This table lists the formation energy, mean nearest-neighbour distance and density of 12 crystals that contain zirconium, which I calculated with SevenNet-0 in SevenNet 0.13.0. Note on the mean atomic mass: it is derived from the formula, not from the calculations.

```
crystal    structure  mean atomic mass (u)  formation energy (eV/atom)  mean nearest-neighbour distance (Å)  density (g/cm³)
ZrSiO4        C222_1                 30.55                      -2.955                                 1.74              2.3
ZrO2          rutile                 41.07                      -3.334                                 2.13              5.1
BaSrZr2O6     P4/mmm                 50.34                      -3.247                                 2.28              5.5
ZrTiMo4N6      P-3m1                 50.58                      -0.769                                 2.19              8.0
Zr5C2N3         C2/m                 52.22                      -1.418                                 2.32              6.8
Zr2NbN3        P-3m1                 52.90                      -1.465                                 2.27              7.4
Zr4WC5          R-3m                 60.88                      -0.696                                 2.30              8.1
Zr10Al3P3      P-62m                 67.88                      -0.745                                 2.75              5.7
ZrAlCuAg        P4mm                 72.41                      -0.206                                 2.67              7.2
ZrPbN2          R-3m                 81.61                      -0.572                                 2.39              8.9
Zr4CuAg         C2/m                 89.39                      -0.093                                 2.92              7.2
Zr3Hf          P-6m2                113.04                       0.002                                 3.19              8.1
```

In this table Zr3Hf reaches the highest formation energy, 0.002 eV/atom, while ZrO2 has the lowest formation energy, -3.334 eV/atom. I see a tendency for crystals with a higher formation energy to have a higher mean atomic mass too, with some exceptions. This does not hold for ZrTiMo4N6 and Zr2NbN3: ZrTiMo4N6 has the higher formation energy of the two, -0.769 eV/atom against -1.465 eV/atom, and still the lower mean atomic mass, 50.58 u against 52.90 u. The 3 crystals that contain oxygen have a mean formation energy of -3.179 eV/atom, the others one of -0.662 eV/atom.